Crystals that contain indium and their calculated minimum optical phonon frequency and elastic constant C13

The following values are calculated, not measured: minimum optical phonon frequency and elastic constant C13 for 14 crystals that contain indium, obtained with PBE in CP2K.

| crystal | min. optical phonon at Γ (cm⁻¹) | C13 (GPa) |
|---|---|---|
| AlGaIn2O6 (R3) | 132.02 | 104.53 |
| YAlIn2N4 (P3m1) | 59.96 | 88.73 |
| ScAlInN3 (P3m1) | 126.18 | 84.89 |
| LaIn2N3 (P-3m1) | 67.76 | 79.25 |
| InN (wurtzite) | 83.28 | 75.03 |
| InBP2 (P-4m2) | 119.92 | 61.25 |
| Al2InAs2N (I-4m2) | 55.45 | 58.52 |
| Al3Ga2InP6 (P31m) | 96.62 | 34.50 |
| GaIn5P6 (P31m) | 57.91 | 30.63 |
| InBSbP (P3m1) | 55.98 | 24.89 |
| Li2InPb (P4/mmm) | -30.98 | 23.42 |
| GaIn2Sb3 (P3m1) | 32.25 | 21.17 |
| GaInHgTe4 (I-4) | 42.34 | 20.36 |
| InAlSb2 (P3m1) | 35.01 | 19.54 |

InAlSb2 shows the lowest elastic constant C13 (19.54 GPa), and AlGaIn2O6 the highest (104.53 GPa). The minimum optical phonon frequency and the elastic constant C13 broadly rise together. Crystals with a higher minimum optical phonon frequency mostly also have a higher elastic constant C13. This does not hold for InBP2 and YAlIn2N4. Although the minimum optical phonon frequency of InBP2 is higher (119.92 cm⁻¹ compared with 59.96 cm⁻¹), its elastic constant C13 is lower (61.25 GPa compared with 88.73 GPa). For the 5 crystals that contain nitrogen, the elastic constant C13 averages 77.28 GPa. The remaining crystals average 37.81 GPa. As is conventional, the table reports imaginary frequencies with a negative sign. A structure showing one or more of them is not stable in the form considered.